The following table holds 10 crystals that contain lithium together with their volume per atom and shear modulus, all calculated by me with PBE in the unnamed plane-wave code.

```json
[
  {"crystal": "Li6WSnS8 (P-42m)", "volume per atom (Å³)": 28.15, "shear modulus (GPa)": 4.4},
  {"crystal": "Li6WGeS8 (P-42m)", "volume per atom (Å³)": 27.54, "shear modulus (GPa)": 4.4},
  {"crystal": "Na2Li4MnCl8 (I4/mmm)", "volume per atom (Å³)": 20.73, "shear modulus (GPa)": 12.5},
  {"crystal": "NaLiAg2O2 (C2/c)", "volume per atom (Å³)": 14.79, "shear modulus (GPa)": 17.0},
  {"crystal": "Li7Sn2 (Cmmm)", "volume per atom (Å³)": 17.75, "shear modulus (GPa)": 24.3},
  {"crystal": "SrLiN (P4_2/mmc)", "volume per atom (Å³)": 18.22, "shear modulus (GPa)": 28.2},
  {"crystal": "LiTi4CuS8 (F-43m)", "volume per atom (Å³)": 18.28, "shear modulus (GPa)": 29.0},
  {"crystal": "LiNbO3 (R-3)", "volume per atom (Å³)": 11.48, "shear modulus (GPa)": 33.6},
  {"crystal": "LiZnCu2 (P4/mmm)", "volume per atom (Å³)": 12.70, "shear modulus (GPa)": 34.8},
  {"crystal": "Sr3LiNbO6 (R-3c)", "volume per atom (Å³)": 14.39, "shear modulus (GPa)": 46.9}
]
```

The volume per atom and the shear modulus tend to move in opposite directions: where the volume per atom is larger, the shear modulus is mostly lower. The tendency does not hold for LiTi4CuS8 and NaLiAg2O2: although the volume per atom of LiTi4CuS8 (18.28 Å³) is larger than that of NaLiAg2O2 (14.79 Å³), the shear modulus of LiTi4CuS8 (29.0 GPa) is higher than that of NaLiAg2O2 (17.0 GPa). Averaged over the 3 crystals that contain sulfur, the volume per atom is 24.66 Å³. The remaining crystals average 15.72 Å³.

Measured volumes are usually slightly smaller than those from PBE, and measured densities correspondingly slightly higher.